### A comparison of formation energy, elastic constant C12 and volume per atom in crystals that contain aluminium

For this report, 13 crystals that contain aluminium were studied. Their formation energy, elastic constant C12 and volume per atom, as calculated with MACE-MPA-0 in MACE 0.3.16, are shown in the table. The mean atomic mass does not come from the calculations, since it is fixed by the chemical formula.

| crystal | structure | formation energy (eV/atom) | C12 (GPa) | mean atomic mass (u) | volume per atom (Å³) |
|---|---|---|---|---|---|
| AlAgSnTe4 | I-4 | -0.30 | 17 | 109 | 34.74 |
| YAlCo3Si | P6_3/mmc | -0.55 | 86 | 53 | 14.13 |
| Al6CuIr | P-6m2 | -0.30 | 160 | 52 | 15.45 |
| AlAs | zinc blende | -0.49 | 71 | 51 | 23.37 |
| Al2CoCu3 | P4mm | -0.22 | 135 | 51 | 12.26 |
| AlGaIn2Cd2O8 | R3m | -1.84 | 104 | 49 | 13.00 |
| AlGa4P5 | I-4 | -0.47 | 55 | 46 | 20.87 |
| Al7Co4Cu3 | P3m1 | -0.10 | 95 | 44 | 13.01 |
| Al3Ga3AsP5 | P3m1 | -0.51 | 63 | 43 | 21.33 |
| YSc3AlN5 | R3m | -1.68 | 114 | 32 | 11.54 |
| YSc2AlO6 | P-6m2 | -3.34 | 162 | 30 | 12.65 |
| TiAl2GaO6 | R3 | -2.78 | 167 | 27 | 9.54 |
| MgTiAl2O6 | P4/mmm | -2.48 | 103 | 22 | 9.55 |

Among these crystals, the elastic constant C12 is highest for TiAl2GaO6 (167 GPa) and lowest for AlAgSnTe4 (17 GPa). In most cases, a crystal with a higher elastic constant C12 has a smaller volume per atom.

Al6CuIr and MgTiAl2O6 go against this tendency. Al6CuIr has the higher elastic constant C12 of the two (160 GPa against 103 GPa), but its volume per atom (15.45 Å³) is larger than that of MgTiAl2O6 (9.55 Å³). Likewise, AlAs does not follow the pattern when it is compared with AlGa4P5. With 71 GPa for AlAs and 55 GPa for AlGa4P5, AlAs has the higher elastic constant C12, but its volume per atom is larger (23.37 Å³ against 20.87 Å³). The mean elastic constant C12 is 134 GPa for the 4 crystals that contain oxygen and 88 GPa for the others.